**Minimum optical phonon frequency and formation energy across crystals that contain lead**

The table covers 19 crystals that contain lead. Each row gives the minimum optical phonon frequency and formation energy as calculated with SevenNet-0 in SevenNet 0.13.0.

```
crystal	structure	min. optical phonon at Γ (cm⁻¹)	formation energy (eV/atom)
Rb2PbO3	Cmcm	-67	-1.246
BaPbO3	cubic perovskite	52	-1.727
Co2Pb3	P-4c2	-60	0.408
HfPbO3	cubic perovskite	-117	-2.579
BaPbSeS	R3m	17	-1.333
ZrSnPb2O6	P4mm	-58	-1.949
CaZrSnPbO6	F-43m	-194	-2.282
SrAl2PbO6	R32	-131	-2.313
BaRu2PbO6	Imm2	49	-1.364
Sr2ZrPbO6	P4mm	26	-2.446
SrZrSnPbO6	F-43m	-157	-2.344
Pb2As2O7	Fd-3m	-125	-1.047
GePbSe4	Cmmm	-55	0.014
Zr2TiPb3O9	Amm2	-167	-2.411
VPb3	Pm-3n	-60	0.450
Zn2Ge2Pb	I4/mmm	-46	0.090
Au2PdPbO4	I-4m2	-220	-0.161
GePbO4	Cmmm	108	-1.161
SrRu2PbO6	P4mm	-93	-1.356
```

Of all entries, VPb3 has the highest formation energy (0.450 eV/atom), while the formation energy of HfPbO3 is lowest (-2.579 eV/atom). The minimum optical phonon frequency does not follow the formation energy in any clear way across these crystals. Sr2ZrPbO6 and Zr2TiPb3O9 have nearly the same formation energy (-2.446 eV/atom and -2.411 eV/atom), but clearly different minimum optical phonon frequencies: 26 cm⁻¹ and -167 cm⁻¹. Read the negative values in the phonon table as imaginary frequencies. An imaginary frequency tells you the structure is not stable in this form.